### Overview of formation energy, lattice parameter b and volume per atom in crystals of space group P2_1/m that contain germanium

This table lists the formation energy, lattice parameter b and volume per atom of 9 crystals of space group P2_1/m that contain germanium, as calculated with PBE in SIESTA.

| crystal | formation energy (eV/atom) | b (Å) | volume per atom (Å³) |
|---|---|---|---|
| Ru2SiGe | -0.3453 | 3.02 | 14.45 |
| NiMoSiGe | -0.2030 | 3.35 | 14.61 |
| Ni4Si3Ge | -0.4238 | 3.39 | 12.61 |
| Ni2SiGe | -0.3706 | 3.41 | 13.11 |
| Pd4Si3Ge | -0.4960 | 3.41 | 15.61 |
| Ir2SiGe | -0.4479 | 3.47 | 15.32 |
| Pt4Si3Ge | -0.6041 | 3.65 | 15.91 |
| Pt2SiGe | -0.5295 | 3.67 | 16.24 |
| Si2GeP4 | 0.1510 | 3.75 | 22.89 |

In most cases, the crystals whose lattice parameter b is larger also have a larger volume per atom. One exception is Ni4Si3Ge: its lattice parameter b is larger than that of Ru2SiGe (3.39 Å against 3.02 Å), yet its volume per atom is smaller (12.61 Å³ against 14.45 Å³). Down the group, with all else equal, the lattice parameter b rises step by step: Ni4Si3Ge 3.39 Å, Pd4Si3Ge 3.41 Å, Pt4Si3Ge 3.65 Å. The largest lattice parameter b in the table belongs to Si2GeP4 (3.75 Å), the smallest to Ru2SiGe (3.02 Å).